For 11 crystals of space group Cmc2_1 that contain nitrogen we have calculated the minimum direct gaps with PBE, using GPAW, and the results are collected in the following table. All crystal structures were first relaxed with a different method, namely PBEsol, and then used in these calculations. The mean atomic mass in the table is not a result of the calculations. It follows directly from the formula.

| crystal | mean atomic mass (u) | minimum direct gap (eV) |
|---|---|---|
| Ti2SeN2 | 40.5 | 0.98 |
| AlIn2N3 | 49.8 | 1.00 |
| In2BN3 | 47.1 | 1.26 |
| Ti2SN2 | 31.2 | 1.44 |
| AlGaInN3 | 42.3 | 1.46 |
| ScIn2N3 | 52.8 | 1.75 |
| Ti2N2O | 27.9 | 2.23 |
| Al2InN3 | 35.1 | 2.30 |
| Ge2N2O | 37.9 | 3.01 |
| Al2GaN3 | 27.6 | 3.47 |
| Si2N2O | 20.0 | 5.19 |

As a broad tendency, the crystals with the higher mean atomic mass are those with the smaller minimum direct gap, but the tendency admits exceptions. The tendency does not hold for ScIn2N3 and Ti2SeN2. Here the crystal with the higher mean atomic mass, ScIn2N3 (52.8 u against 40.5 u), has the larger minimum direct gap: 1.75 eV against 0.98 eV. The same kind of exception appears when Ge2N2O is set beside Ti2SN2. Here Ge2N2O has the higher mean atomic mass (37.9 u, compared with 31.2 u), and yet its minimum direct gap is larger (3.01 eV, compared with 1.44 eV).